Table of formation energy and mean nearest-neighbour distance for crystals that contain lead

This table gives calculated formation energy and mean nearest-neighbour distance for 9 crystals that contain lead. The calculations used PBE and were run in VASP 6.6.1. No calculation is involved in the mean atomic mass, which is obtained from the formula of each crystal.

```
crystal	structure	formation energy (eV/atom)	mean atomic mass (u)	mean nearest-neighbour distance (Å)
Si2PbN4	Cc	-0.1095	45.6	1.790
SrTi2PbO6	P4/mmm	-2.7318	48.7	2.136
GePbS4	Cmmm	0.1270	68.0	2.485
Ti6GaPb	P-6m2	-0.1634	70.5	2.888
Cs3Rb5Pb2Cl12	R32	-1.7923	75.7	3.111
Ba7CaPb8O24	Pm-3m	-1.6363	76.1	2.347
MgHg3Pb2S6	P4/mmm	-0.3434	102.7	2.711
Sn2PbTe2Se	P-3m1	-0.3682	129.8	3.141
PbBi	CsCl type	0.0515	208.1	3.463
```

At 3.463 Å, PbBi has the largest mean nearest-neighbour distance in the table, and Si2PbN4, at 1.790 Å, has the smallest. Crystals with a larger mean nearest-neighbour distance generally have a higher mean atomic mass as well. The tendency does not hold for Ti6GaPb and Ba7CaPb8O24: Ti6GaPb has the larger mean nearest-neighbour distance of the two, 2.888 Å against 2.347 Å, but its mean atomic mass, 70.5 u, is lower than that of Ba7CaPb8O24, 76.1 u.